### Minimum optical phonon frequency, mean nearest-neighbour distance, formation energy and maximum zone-centre phonon frequency without LO shift of crystals of space group P-3m1 from calculation

Below are 10 crystals of space group P-3m1. For each one, MACE 0.3.16 calculations at the MACE-MPA-0+D3(BJ) level give the minimum optical phonon frequency, mean nearest-neighbour distance, formation energy and maximum zone-centre phonon frequency without LO shift shown.

```
crystal     min. optical phonon at Γ (cm⁻¹)  mean nearest-neighbour distance (Å)  formation energy (eV/atom)  max. phonon at Γ, no LO shift (cm⁻¹)
PtSnS4                                   25                                 2.48                       -0.50                                   337
In2SeS                                   20                                 2.60                       -0.55                                   275
Ga2SeS                                   25                                 2.40                       -0.66                                   323
Al2SeS                                   34                                 2.38                       -0.77                                   423
KNaSeO4                                 -27                                 1.91                       -1.58                                   900
ScGaCu2O4                                45                                 1.91                       -1.98                                   701
Sc2CdSnO6                                41                                 2.05                       -2.48                                   656
Sr3CaNb2O9                             -168                                 2.15                       -3.09                                   846
Ba2SrTi3O9                             -161                                 2.15                       -3.34                                   766
YScAl2O6                                123                                 1.92                       -3.46                                   806
```

Take the series Al2SeS 2.38 Å, Ga2SeS 2.40 Å, In2SeS 2.60 Å: one element moves down its group, and the mean nearest-neighbour distance goes up at every step. As the maximum zone-centre phonon frequency without LO shift rises, the mean nearest-neighbour distance tends to fall. The tendency breaks for Sr3CaNb2O9 and ScGaCu2O4. With 846 cm⁻¹ against 701 cm⁻¹, the maximum zone-centre phonon frequency without LO shift of Sr3CaNb2O9 is higher, yet its mean nearest-neighbour distance (2.15 Å) is larger than that of ScGaCu2O4 (1.91 Å). Look for negative values in the frequency column. The table lists imaginary frequencies as negative numbers, and any such entry means that the structure is unstable in this form.